For 6 crystals that contain magnesium we tabulate the minimum direct gap and elastic constant C11. These are computed results, obtained with PBE+D3(BJ) using CP2K 2026.2. The column of mean atomic masses needs no calculation, since it comes straight from the formula.

| crystal | minimum direct gap (eV) | mean atomic mass (u) | C11 (GPa) |
|---|---|---|---|
| Mg4ZnO5 (I4/m) | 3.6 | 24.26 | 289.77 |
| Mg3ZnO4 (Pm-3m) | 3.3 | 25.29 | 293.70 |
| MgGeO3 (R-3) | 3.6 | 28.99 | 335.36 |
| MgSnO3 (R-3) | 2.5 | 38.20 | 272.23 |
| Mg2SeS (R3m) | 2.5 | 39.91 | 77.84 |
| Mg4ZnSe5 (I4/m) | 1.2 | 55.75 | 132.12 |

The highest elastic constant C11 in the table belongs to MgGeO3, at 335.36 GPa, and the lowest to Mg2SeS, at 77.84 GPa. As a general trend, a crystal with a larger minimum direct gap tends to have a higher elastic constant C11 too. Compare Mg4ZnO5 with Mg3ZnO4. The minimum direct gap is 3.6 eV for Mg4ZnO5 and 3.3 eV for Mg3ZnO4, so Mg4ZnO5 has the larger minimum direct gap, but its elastic constant C11 is lower: 289.77 GPa against 293.70 GPa.